Films that contain titanium: ionisation energy and mean nearest-neighbour distance

The table below lists the ionisation energy and mean nearest-neighbour distance of 12 films that contain titanium, all calculated with r2SCAN in the unnamed plane-wave code.

```
crystal          crystal structure                     film  ionisation energy (eV)  mean nearest-neighbour distance (Å)
Ti2O3(0001)                   R-3c                    7.0 Å                    3.36                               1.9190
TiNiGe(110)           half-Heusler                    7.9 Å                    4.22                               2.3626
TiPtGe(110)           half-Heusler                   10.5 Å                    4.38                               2.5208
MgTiO3(0001)                   R-3                    4.6 Å                    5.20                               1.8962
Hf2Ti2TeO7(100)                  –  12 Å, Te at the surface                    5.24                               1.9726
Sr2ZrTiO6(100)                I4/m                    5.6 Å                    5.65                               2.0112
SrTiO3(100)                 I4/mcm                    5.6 Å                    5.67                               1.9603
SrCaTi2O6(100)               I-42m                    5.5 Å                    5.83                               1.9482
ThTi2O6(010)                  C2/m                    7.6 Å                    6.69                               1.8856
TiO2(001)                     Pnma                   13.6 Å                    6.91                               1.8324
TiZnO3(010)                 Pna2_1                   10.2 Å                    6.95                               1.8833
TiGeO4(010)                   Cmmm                    6.4 Å                    8.21                               1.8389
```

For ionisation energy, the extremes are TiGeO4(010) at 8.21 eV and Ti2O3(0001) at 3.36 eV, the former being the highest and the latter the lowest in the set. By and large, the ionisation energy falls as the mean nearest-neighbour distance rises. Crystals whose mean nearest-neighbour distance is larger tend to have an ionisation energy that is lower. Compare Sr2ZrTiO6(100) and Ti2O3(0001). Although Sr2ZrTiO6(100) has the larger mean nearest-neighbour distance (2.0112 Å, with 1.9190 Å for Ti2O3(0001)), its ionisation energy is higher, at 5.65 eV against 3.36 eV.